## Calculated maximum shift of a host atom and gap between filled and empty levels for sulfur vacancies

I ran r2SCAN calculations in VASP for 14 sulfur vacancies. The table gives their maximum shift of a host atom and gap between filled and empty levels.

```
crystal      crystal structure                                               defect  max. shift of a host atom (Å)  gap between filled and empty levels (eV)
Zr2Sn2Se3S5                 Cm            S vacancy (site 3 of 3), cell of 23 atoms                            0.5                                     0.000
Hg2TeS                  P6_3mc                          S vacancy, cell of 31 atoms                            2.1                                     0.000
TaSeS                        –                   S vacancy, sheet, cell of 35 atoms                            1.1                                     0.000
Sn2SeS3                   Imm2            S vacancy (site 1 of 3), cell of 23 atoms                            0.6                                     0.000
Pb4Se3S                 P4/mmm                          S vacancy, cell of 31 atoms                            0.1                                     0.000
HgPbTeS                    R3m                          S vacancy, cell of 31 atoms                            1.1                                     0.102
NaCrS2                    R-3m                          S vacancy, cell of 27 atoms                            0.0                                     0.241
HfSnS4                    Imma  S vacancy (next to 1 Hf and 2 Sn), cell of 23 atoms                            0.4                                     0.506
Cd2SeS                     R3m            S vacancy (site 1 of 2), cell of 31 atoms                            0.7                                     1.401
Na3AgS2                   Ibam                          S vacancy, cell of 23 atoms                            0.4                                     1.487
ZnHgS2                     R3m  S vacancy (next to 3 Hg and 1 Zn), cell of 27 atoms                            0.7                                     1.788
MgZn3Se2S2                P3m1  S vacancy (next to 3 Mg and 1 Zn), cell of 31 atoms                            0.6                                     1.915
Mg8TeSe3S4                P3m1            S vacancy (site 3 of 4), cell of 47 atoms                            0.3                                     1.951
AlCuS2                   I-42d                          S vacancy, cell of 31 atoms                            0.5                                     2.265
```

3 crystals in the table contain tin. Their mean gap between filled and empty levels is 0.169 eV, against 1.014 eV for the others. There is no clear link between maximum shift of a host atom and gap between filled and empty levels among these crystals.